**Calculated distance to the site's neighbours and change in volume per atom for point defects in crystals that contain oxygen**

The table below lists distance to the site's neighbours and change in volume per atom for 10 point defects in crystals that contain oxygen, calculated with PBEsol in the unnamed code.

| crystal | crystal structure | defect | mean distance to neighbours (Å) | change in volume (%) |
|---|---|---|---|---|
| MgV2O6 | C2/m | Se-doped, cell of 54 atoms | 2.609 | 1.963 |
| MgCu2O3 | Pmmn | Na-doped, cell of 48 atoms | 2.298 | 1.161 |
| Ba2IrO4 | I4/mmm | F-doped, cell of 35 atoms | 2.264 | 0.877 |
| ZrHfGe2O8 | I-4 | N-doped, cell of 24 atoms | 1.823 | 0.826 |
| BaNiO2 | Cmcm | Ga-doped, cell of 32 atoms | 1.943 | 0.677 |
| SrNb3O6 | R3m | Ba-doped, cell of 70 atoms | 2.675 | 0.373 |
| Y2O3 | C2/m | Gd-doped, cell of 45 atoms | 2.368 | 0.290 |
| Ba2LaTaO6 | C2/m | Ag-doped, cell of 40 atoms | 2.424 | −0.154 |
| Cd2H2BrClO2 | P3m1 | 11.1% S | 2.723 | −0.266 |
| SnO2 | Pbcn | 12.5% Mn | 1.927 | −3.213 |

The distance to the site's neighbours ranges from 1.823 Å for N-doped ZrHfGe2O8 to 2.723 Å for Cd2H2BrClO2 with 11.1% S. No clear connection between the distance to the site's neighbours and the change in volume per atom is apparent in these data. With a distance to the site's neighbours of 1.943 Å, Ga-doped BaNiO2 is close to SnO2 with 12.5% Mn (1.927 Å). The change in volume per atom of the two is nonetheless quite different, 0.677 % for Ga-doped BaNiO2 and −3.213 % for SnO2 with 12.5% Mn.